### Films with (110) faces: minimum direct gap and ionisation energy

Calculations with PBE0@PBE, performed in GPAW, provide the minimum direct gap and ionisation energy of 19 films with (110) faces, which are shown in the table. Before these calculations, the structures had been relaxed with PBE.

\begin{tabular}{lrrrr}
\hline
crystal & crystal structure & film & minimum direct gap (eV) & ionisation energy (eV) \\
\hline
In3SbAs2(110) & – & 13 Å, Sb at the surface & 1.28 & 5.188 \\
Pb6Te2SeS3(110) & P2/m & 11.5 Å & 1.69 & 5.408 \\
AlP(110) & zinc blende & 5.8 Å & 1.94 & 6.422 \\
Na2LiGaAs2(110) & Cmce & 13.9 Å & 1.99 & 4.846 \\
AlAs(110) & zinc blende & 10.1 Å & 2.61 & 6.099 \\
InAlN2(110) & I-42d & 10.1 Å & 2.88 & 6.509 \\
CdS(110) & zinc blende & 14.6 Å & 2.95 & 7.016 \\
HfSnS4(110) & I4\_1/a & 4.4 Å & 2.96 & 6.966 \\
AlN(110) & rock salt & 12.9 Å & 3.05 & 5.888 \\
CdTe(110) & zinc blende & 4.7 Å & 3.36 & 6.248 \\
SiC(110) & zinc blende & 9.3 Å, H-capped & 3.61 & 6.052 \\
LiPS3(110) & C2/m & 22.5 Å & 3.89 & 7.490 \\
HfSnO4(110) & I4\_1/amd & 9.6 Å & 4.35 & 8.826 \\
CaO(110) & rock salt & 13.7 Å & 4.35 & 5.300 \\
AgGaS2(110) & I-42d & 4.1 Å & 4.48 & 7.547 \\
Mg2SO(110) & P4/mmm & 14.6 Å & 5.19 & 7.235 \\
SiO2(110) & I-42d & 12.5 Å & 6.37 & 9.979 \\
TaAlO4(110) & C2/m & 10.9 Å & 6.49 & 8.629 \\
Y2Si2O7(110) & C2/m & 16.3 Å & 6.66 & 8.035 \\
\hline
\end{tabular}

Of all the entries, In3SbAs2(110) shows the smallest minimum direct gap and Y2Si2O7(110) the largest, with values of 1.28 eV and 6.66 eV respectively. As a rule, though not without exceptions, the crystals whose ionisation energy is higher are also those whose minimum direct gap is larger.

Not every pair follows this rule. With 6.509 eV against 5.300 eV, InAlN2(110) has a higher ionisation energy than CaO(110), but its minimum direct gap is smaller: 2.88 eV compared with 4.35 eV. Of the crystals listed, 6 contain oxygen. Their mean minimum direct gap is 5.57 eV, while the mean for all others is 2.82 eV.